PBE calculations in VASP supplied the mean nearest-neighbour distances of the 14 crystals that contain tantalum in the following table. The column of mean atomic mass derives from the formula alone, not from the calculations.

```
crystal             mean nearest-neighbour distance (Å)  mean atomic mass (u)
TaNbV2O10 (Pm)                                     1.79                 38.27
LiTaO3 (R32)                                       1.95                 47.18
MgZrTa2O8 (Cm)                                     1.95                 50.45
TaRu3O8 (Cmmm)                                     1.97                 51.01
YTaO4 (P-4m2)                                      2.11                 55.64
LaScTa2O8 (P2)                                     1.99                 56.15
Ta3GeO8 (I-42m)                                    1.98                 61.96
Ti2Ta3C5 (C2/m)                                    2.19                 69.86
HfTaC2 (P4/nmm)                                    2.24                 95.87
HfTaCN (P3m1)                                      2.27                 96.36
Ta4AlC3 (P6_3/mmc)                                 2.28                 98.35
TaP (WC type)                                      2.54                105.96
TaGa2Ag (I4/mmm)                                   2.86                107.07
Ta5Si3 (I4/mcm)                                    2.57                123.63
```

TaGa2Ag shows the largest mean nearest-neighbour distance in the table (2.86 Å), TaNbV2O10 the smallest (1.79 Å). The mean nearest-neighbour distance and the mean atomic mass broadly go together: crystals whose mean nearest-neighbour distance is larger mostly have a higher mean atomic mass. A departure from this is found for YTaO4 and Ta3GeO8. Although the mean nearest-neighbour distance of YTaO4 is larger (2.11 Å versus 1.98 Å), its mean atomic mass is lower (55.64 u versus 61.96 u).